Density and band gap computed for crystals of space group I-43d

Listed below are the density and band gap of 8 crystals of space group I-43d, as calculated using PBE and the unnamed code. The values of the mean atomic mass derive from the formula of each crystal, not from the calculations.

```
crystal  density (g/cm³)  mean atomic mass (u)  band gap (eV)
Mo3Si4               6.4                  57.2            0.0
Sn4Se3               6.3                 101.7            0.0
Ga                   6.1                  69.7            0.0
BeTe                 5.1                  68.3            1.7
GaH                  4.8                  35.4            0.0
Ge3P4                3.9                  48.8            0.1
Si3N4                3.4                  20.0            4.0
SiC                  3.2                  20.0            0.6
```

As a rule, though not without exceptions, crystals whose band gap is larger have a lower density. Not all crystals follow this pattern. The band gap is larger for BeTe (1.7 eV) than for Ge3P4 (0.1 eV), whereas the density of BeTe (5.1 g/cm³) is higher than that of Ge3P4 (3.9 g/cm³).

The densities given here may be slightly low, since PBE usually gives volumes somewhat larger than measured.